The table lists the band gap, ionisation energy and electron affinity of 7 single layers. All values were calculated with PBEsol in GPAW.

```
crystal    band gap (eV)  ionisation energy (eV)  electron affinity (eV)
Bi                  0.62                     4.1                     3.5
NbHgSeS2            1.35                     6.0                     4.6
As4Se5S             0.67                     5.3                     4.6
SnPHSe3             1.44                     5.1                     3.6
Hf2TeSe3            0.00                     5.0                     5.0
GaBi3Te6            0.34                     5.2                     4.9
ZrHfSn2S8           0.23                     6.5                     6.3
```

There is an inverse trend between the electron affinity and the band gap. Crystals with a larger electron affinity mostly show a smaller band gap. An exception is NbHgSeS2. Its electron affinity of 4.6 eV is larger than the 3.5 eV of Bi. Its band gap of 1.35 eV is larger than the 0.62 eV of Bi.